This section reports the band gaps of 8 crystals that contain oxygen. The values were computed at the MS2 level using GPAW. Each crystal structure had first been relaxed using PBEsol. Mean atomic masses are taken from the formula of each crystal.

```
crystal	structure	band gap (eV)	mean atomic mass (u)
TaAlPb2O6	P4/mmm	1.563	72
PbZrO3	I4/mcm	2.054	69
SiGeSn2O8	Imm2	2.083	39
KLaTi2O6	P4/mmm	2.263	37
HfTiO4	P-4m2	2.849	48
ZrTiO4	Pnc2	3.595	34
GeO2	P3_221	3.809	35
Sc2O3	C2/m	4.291	28
```

The band gap ranges from 1.563 eV for TaAlPb2O6 to 4.291 eV for Sc2O3. The band gap and the mean atomic mass tend to move in opposite directions. The tendency does not hold for HfTiO4 and SiGeSn2O8. Of the two, HfTiO4 has the larger band gap, at 2.849 eV compared with 2.083 eV. Its mean atomic mass, however, is higher: 48 u compared with 39 u. With band gaps of 2.054 eV and 2.083 eV, PbZrO3 and SiGeSn2O8 are close in band gap. In mean atomic mass they are far apart, at 69 u and 39 u.